Calculations with r2SCAN in VASP 6.6.1 give the maximum shift of a host atom and maximum gap near the Fermi level shown here. The set holds 7 nitrogen vacancies in crystals that contain oxygen.

| crystal | crystal structure | defect | max. shift of a host atom (Å) | max. gap near the Fermi level (eV) |
|---|---|---|---|---|
| Si2N2O | Cmc2_1 | N vacancy, cell of 29 atoms | 0.29 | 1.844 |
| Hf2N2O | I4/mmm | N vacancy, cell of 24 atoms | 0.07 | 1.284 |
| NaNO2 | Imm2 | N vacancy, cell of 31 atoms | 0.92 | 1.074 |
| ZrHfN2O | Cm | N vacancy (site 4 of 6), cell of 29 atoms | 0.09 | 1.124 |
| SiGeN2O | Cc | N vacancy (next to 2 Ge and 1 Si), cell of 29 atoms | 0.32 | 1.339 |
| Li14P2N6O3 | P-3 | N vacancy, cell of 24 atoms | 0.18 | 1.875 |
| AgCNO | R3m | N vacancy, cell of 31 atoms | 0.78 | 2.306 |

The N vacancy in AgCNO has the largest maximum gap near the Fermi level in the table, at 2.306 eV. The N vacancy in NaNO2 has the smallest maximum gap near the Fermi level, at 1.074 eV. In this table, maximum gap near the Fermi level and maximum shift of a host atom show no clear relation.